For this comparison I took 15 crystals of two elements and calculated their minimum direct gap and volume per atom with vdW-DF-C09, using SIESTA.

| crystal | structure | minimum direct gap (eV) | volume per atom (Å³) |
|---|---|---|---|
| MgSe | zinc blende | 2.66 | 26.830 |
| CaCl2 | Pnnm | 5.33 | 26.706 |
| PbCl2 | Pnma | 3.86 | 25.311 |
| Si3Ge5 | R3m | 0.44 | 22.330 |
| KH | rock salt | 3.36 | 22.024 |
| GaS | P6_3mc | 1.59 | 21.515 |
| MoSe2 | P6_3/mmc | 1.44 | 20.153 |
| ZnS | P6_3mc | 2.28 | 19.765 |
| Ga2O3 | P3_121 | 1.37 | 12.993 |
| Li2O | Pn-3m | 3.03 | 12.432 |
| HfO2 | P4_2/nmc | 4.67 | 10.949 |
| SiC | zinc blende | 4.49 | 10.578 |
| MgH2 | rutile | 4.54 | 10.210 |
| TiO2 | P2_1/c | 2.21 | 9.563 |
| TiO2 | fluorite | 1.85 | 9.151 |

Of all the crystals in the table, MgSe has the largest volume per atom, 26.830 Å³. The smallest volume per atom, 9.151 Å³, belongs to TiO2 (fluorite). Here the minimum direct gap and the volume per atom appear to go their own ways. The 5 crystals that contain oxygen have a mean volume per atom of 11.018 Å³, the others one of 20.542 Å³.